### Density, width of the top valence band, band gap and shortest interatomic distance of crystals that contain zinc

The following table gives the density, width of the top valence band, band gap and shortest interatomic distance for 6 crystals that contain zinc. Every entry is the result of an LDA calculation performed with the unnamed plane-wave code.

| crystal | density (g/cm³) | top valence band width (eV) | band gap (eV) | shortest distance (Å) |
|---|---|---|---|---|
| ZnSe (zinc blende) | 5.55 | 2.96 | 1.2 | 2.41 |
| ZnGeP2 (chalcopyrite) | 4.33 | 1.56 | 1.0 | 2.32 |
| ZnS (wurtzite) | 4.35 | 2.37 | 2.2 | 2.29 |
| Cu2ZnSnS4 (I-4) | 4.85 | 1.07 | 0.1 | 2.25 |
| ZnSiP2 (chalcopyrite) | 3.53 | 1.35 | 1.1 | 2.24 |
| ZnS (zinc blende) | 4.36 | 3.01 | 2.1 | 2.29 |

The largest band gap in the table belongs to ZnS (wurtzite) and the smallest to Cu2ZnSnS4. A larger band gap goes, in most cases, with a larger width of the top valence band. Consider ZnS (wurtzite) and ZnSe. The band gap is 2.2 eV for ZnS (wurtzite) and 1.2 eV for ZnSe, so ZnS (wurtzite) has the larger band gap. Its width of the top valence band, however, is smaller: 2.37 eV, as against 2.96 eV.